## Table of mean nearest-neighbour distance, ionisation energy, surface energy and band gap for films that contain fluorine

What follows is a table of mean nearest-neighbour distance, ionisation energy, surface energy and band gap for 6 films that contain fluorine, computed with the unnamed code at the r2SCAN+D3(BJ) level.

| crystal | crystal structure | film | mean nearest-neighbour distance (Å) | ionisation energy (eV) | surface energy (J/m²) | band gap (eV) |
|---|---|---|---|---|---|---|
| Li2VO2F(110) | C2/m | 7.9 Å | 1.904 | 3.2 | 1.49 | 0.645 |
| BaCdPF(100) | P4/nmm | 10.9 Å | 2.584 | 3.7 | 0.89 | 1.212 |
| Ca2SF2(11-20) | P-3m1 | 9.7 Å | 2.377 | 4.8 | 0.95 | 3.571 |
| RbSrCO3F(11-20) | P-6m2 | 5.3 Å | 1.838 | 5.4 | 0.58 | 4.228 |
| CdF2(110) | fluorite | 9.5 Å | 2.285 | 7.6 | 0.82 | 3.601 |
| Li2SnF6(10-10) | P-31m | 17.5 Å | 1.957 | 9.3 | 0.49 | 6.398 |

In general, the band gap runs against the surface energy: where the surface energy is higher, the band gap is usually smaller. Set against BaCdPF(100), Ca2SF2(11-20) breaks the pattern: with 0.95 J/m² its surface energy is higher than the 0.89 J/m² of BaCdPF(100), but with 3.571 eV its band gap is larger than the 1.212 eV of BaCdPF(100). Of all entries, Li2VO2F(110) has the highest surface energy, at 1.49 J/m², while Li2SnF6(10-10) has the lowest surface energy, at 0.49 J/m².